I calculated the Poisson's ratio, elastic constant C13 and elastic constant C33 of 12 crystals that contain oxygen with SevenNet-0, using SevenNet, and collect the results in the table below. The mean atomic mass is given for reference and comes from the chemical formula, not from any calculation.

```
crystal,Poisson's ratio,C13 (GPa),C33 (GPa),mean atomic mass (u)
Cu5Pb2O6 (P-31m),0.447,83.29,130,63.7
CaOsSeO2 (P4/mmm),0.421,66.03,124,68.3
NaNb2AgO6 (R3),0.370,70.48,162,41.3
SnO2 (I4_1/amd),0.366,105.76,166,50.2
TaSn2BiO6 (R-3),0.349,48.10,73,72.3
Cs2YTa2O8 (P4/mmm),0.340,27.14,64,65.0
Hf2SiGeO8 (I-4),0.323,142.48,325,48.8
YAlO3 (R3m),0.321,140.44,274,32.8
HfGeSO2 (P4/mmm),0.314,34.66,175,63.0
Sr3Hf2NbO9 (P-3m1),0.300,119.07,234,57.1
Al3InO6 (R3),0.287,104.88,313,29.2
ZrGe2O6 (P-31m),0.286,136.35,286,36.9
```

The elastic constant C33 and the mean atomic mass broadly run against each other in this table. A higher elastic constant C33 usually comes with a lower mean atomic mass. The trend breaks down for Hf2SiGeO8 relative to YAlO3. Its elastic constant C33 is higher, at 325 GPa against 274 GPa, but its mean atomic mass is higher, at 48.8 u against 32.8 u.